Here are 7 crystals of three elements. For each I give the Poisson's ratio, Debye temperature and mean nearest-neighbour distance as I calculated them at the PBE level with VASP 6.6.1.

```
crystal,Poisson's ratio,elastic Debye temperature (K),mean nearest-neighbour distance (Å)
Si3Ge3N8 (R3),0.2637,774,1.77
B2AsN (P-4m2),0.1637,914,1.79
Sc2InN3 (Immm),0.2368,656,2.25
Sc4C3N (Pm-3m),0.2664,692,2.32
Al2AsP (P3m1),0.2629,441,2.41
Cd2SeS (P4/mmm),0.2988,261,2.82
Cs3KBr4 (Im-3m),0.2755,128,3.75
```

I get the largest mean nearest-neighbour distance for Cs3KBr4 (3.75 Å) and the smallest mean nearest-neighbour distance for Si3Ge3N8 (1.77 Å). As far as I can see, Debye temperature tends to drop as mean nearest-neighbour distance rises in this set. B2AsN and Si3Ge3N8 don't fit the trend. Although B2AsN has the larger mean nearest-neighbour distance (1.79 Å versus 1.77 Å), its Debye temperature is higher: 914 K against 774 K.